Listed below are 6 crystals of three elements with their band gap, density and maximum zone-centre phonon frequency without LO shift. All values were computed with PBE using VASP. With PBE, volumes are usually a little too large, which makes densities a little too low.

```
crystal               band gap (eV)  density (g/cm³)  max. phonon at Γ, no LO shift (cm⁻¹)
KZnP (P6_3/mmc)                 0.8             3.00                                   307
LaAu2Si2 (I4/mmm)               0.0             9.87                                   409
AlFe2W (Heusler)                0.0            10.68                                   340
VCoSi (half-Heusler)            0.6             5.76                                   358
NaZnAs (P4/nmm)                 0.4             4.33                                   217
TaNbP4 (Cm)                     0.0             6.86                                   429
```

Crystals with a higher density tend to have a smaller band gap. Compare VCoSi and NaZnAs. The density is higher for VCoSi (5.76 g/cm³) than for NaZnAs (4.33 g/cm³), while the band gap is larger for VCoSi (0.6 eV) than for NaZnAs (0.4 eV).